Crystals of four elements, calculated density and elastic constant C44

For 10 crystals of four elements, the table lists density and elastic constant C44 as calculated at the HSE06 level in the unnamed plane-wave code.

| crystal | structure | density (g/cm³) | C44 (GPa) |
|---|---|---|---|
| HfNb3CN3 | Pm-3m | 9.7 | 142.60 |
| HfZn2SiO6 | R3 | 7.2 | 113.62 |
| Ga2CuAgSe4 | I-4 | 5.5 | 33.14 |
| HfTa2SiC4 | P3m1 | 9.5 | 57.14 |
| Sr6SiGeO2 | P4/mmm | 4.3 | 40.98 |
| Zr3Al3Cu2Pd | P-62m | 6.4 | 101.79 |
| Ba2TiTaO6 | Fm-3m | 7.6 | 106.01 |
| AlGaCu2O4 | R-3m | 5.7 | 32.01 |
| Ta2NbSiC4 | P3m1 | 8.5 | 67.24 |
| SrZnCuGe2 | I-4m2 | 6.2 | 56.66 |

Of all entries, HfNb3CN3 shows the highest elastic constant C44 (142.60 GPa) and AlGaCu2O4 the lowest (32.01 GPa). As a rule, a higher elastic constant C44 goes with a higher density in this table, with some exceptions. HfZn2SiO6 and HfTa2SiC4 go against this: HfZn2SiO6 has the higher elastic constant C44 of the two (113.62 GPa against 57.14 GPa), yet its density is lower (7.2 g/cm³ against 9.5 g/cm³). Another case I noted: the elastic constant C44 of Sr6SiGeO2 is higher than that of AlGaCu2O4 (40.98 GPa and 32.01 GPa), while its density, at 4.3 g/cm³, is lower than the 5.7 g/cm³ I obtained for AlGaCu2O4. HfTa2SiC4 and SrZnCuGe2 have nearly the same elastic constant C44 (57.14 GPa and 56.66 GPa) but clearly different density (9.5 g/cm³ and 6.2 g/cm³).